Point defects in crystals that contain magnesium: calculated change in volume per atom, distance to the site's neighbours and maximum gap near the Fermi level

This memo covers 6 point defects in crystals that contain magnesium. Their change in volume per atom, distance to the site's neighbours and maximum gap near the Fermi level come from rSCAN calculations run in VASP and are given in the table that follows.

| crystal | crystal structure | defect | change in volume (%) | mean distance to neighbours (Å) | max. gap near the Fermi level (eV) |
|---|---|---|---|---|---|
| MgO | rock salt | 12.5% Bi | 15.7 | 2.36 | 3.25 |
| Mg3GaInO6 | R3m | P-doped, cell of 33 atoms | 4.6 | 2.41 | 1.18 |
| Mg2ZnCdS4 | I-42m | Sb-doped, +1.2% biaxial strain in the (001) plane, cell of 32 atoms | 3.3 | 2.75 | 1.60 |
| MgCd6Te6Se | Cm | 8.33% In | 1.3 | 2.86 | 0.84 |
| Mg3P2 | Ia-3 | As-doped, cell of 40 atoms | 0.5 | 2.63 | 1.90 |
| Mg3PbTe2Se2 | R3m | Ag-doped, cell of 32 atoms | 0.0 | 2.91 | 0.95 |

The maximum gap near the Fermi level spans a range from 0.84 eV for MgCd6Te6Se with 8.33% In up to 3.25 eV for MgO with 12.5% Bi. In most rows, a larger maximum gap near the Fermi level is paired with a smaller distance to the site's neighbours. Treat this as a tendency, not a rule. When Sb-doped Mg2ZnCdS4 and P-doped Mg3GaInO6 are compared, the tendency is reversed: Sb-doped Mg2ZnCdS4 has the larger maximum gap near the Fermi level, 1.60 eV against 1.18 eV, yet its distance to the site's neighbours is larger, 2.75 Å against 2.41 Å.